Calculated band gaps: crystals that contain magnesium

For 10 crystals that contain magnesium, we calculated the band gaps with r2SCAN+rVV10, using VASP 6.6.1. The results are collected in the table. For the structure relaxation, PBE was used, which is not the method behind the values shown here. The mean atomic mass in the table is not a result of the calculations. It follows directly from the chemical formula.

```
crystal        structure  mean atomic mass (u)  band gap (eV)
MgCO3               R-3c                 16.86           5.62
MgTi2O5           Cmc2_1                 25.00           3.21
Mg3ZnO4           P4/mmm                 25.29           3.12
Mg7Mn              Fm-3m                 28.13           0.00
Mg2SiSnN4            I-4                 31.43           2.45
MgZrN2              R-3m                 35.89           1.44
MgRuN2               R3m                 38.35           0.00
MgNi3C             Pm-3m                 42.48           0.00
La2MgO4           I4/mmm                 52.30           2.86
Ba3Mg2Hf3Sb10       Amm2                122.98           0.00
```

In most cases, the crystals whose mean atomic mass is higher are those whose band gap is smaller. La2MgO4 and Mg7Mn go against this tendency. The mean atomic mass is 52.30 u for La2MgO4 and 28.13 u for Mg7Mn, so it is higher for La2MgO4, but the band gap of La2MgO4 is larger: 2.86 eV compared with 0.00 eV. Averaged over the 4 crystals that contain oxygen, the band gap comes to 3.70 eV. The other crystals average 0.65 eV.